Table of computed defect formation energy and maximum gap near the Fermi level for hydrogen interstitials in crystals that contain oxygen

The table lists the defect formation energy and maximum gap near the Fermi level of 19 hydrogen interstitials in crystals that contain oxygen. We calculate all values with PBE in the unnamed code.

| crystal | crystal structure | defect | defect formation energy (eV) | max. gap near the Fermi level (eV) |
|---|---|---|---|---|
| HfO2 | P2_1/c | H interstitial, cell of 25 atoms | 2.55 | 4.00 |
| TiO2 | P3_121 | H interstitial, cell of 28 atoms | 1.09 | 3.37 |
| Hf3TiO8 | I-42m | H interstitial, cell of 25 atoms | 2.11 | 3.30 |
| CaO | I4/mmm | H interstitial, +3% biaxial strain in the (001) plane, cell of 33 atoms | 2.70 | 3.24 |
| ZrHfTi2O8 | P2 | H interstitial, cell of 37 atoms | 0.87 | 2.98 |
| ZnSiO3 | C2/m | H interstitial, cell of 31 atoms | 1.88 | 2.63 |
| ZrTi3O8 | C222 | H interstitial, cell of 37 atoms | 0.37 | 2.61 |
| InBO3 | R-3c | H interstitial, cell of 41 atoms | 1.74 | 2.52 |
| Al2O3 | C2/m | H interstitial, cell of 61 atoms | 3.10 | 2.31 |
| LaYGeO5 | Pc | H interstitial, cell of 33 atoms | 2.03 | 2.29 |
| V2ZnO6 | C2 | H interstitial, cell of 37 atoms | -0.14 | 2.22 |
| HfCdO3 | Cm | H interstitial, cell of 31 atoms | 1.30 | 1.94 |
| CsAgO | I4/mmm | H interstitial, cell of 37 atoms | 0.75 | 1.30 |
| MgZn2O3 | P2/m | H interstitial, cell of 49 atoms | 1.91 | 1.22 |
| WO3 | Cmcm | H interstitial, cell of 33 atoms | 2.47 | 1.03 |
| KCrO2 | C2/m | H interstitial, cell of 33 atoms | 2.01 | 0.86 |
| ZrSO | P4/nmm | H interstitial, cell of 49 atoms | 2.01 | 0.81 |
| In2CdO4 | spinel | H interstitial, cell of 29 atoms | 0.51 | 0.75 |
| LiCoO2 | R-3m | H interstitial, +2% biaxial strain in the (0001) plane, cell of 29 atoms | 1.31 | 0.39 |

We find no clear trend linking the defect formation energy to the maximum gap near the Fermi level across these crystals. Of all entries, the H interstitial in Al2O3 shows the highest defect formation energy, at 3.10 eV, while the H interstitial in V2ZnO6 shows the lowest defect formation energy, at -0.14 eV.

The defects carry no charge, and we compute their energies with the pure elements as the reservoir for exchanged atoms.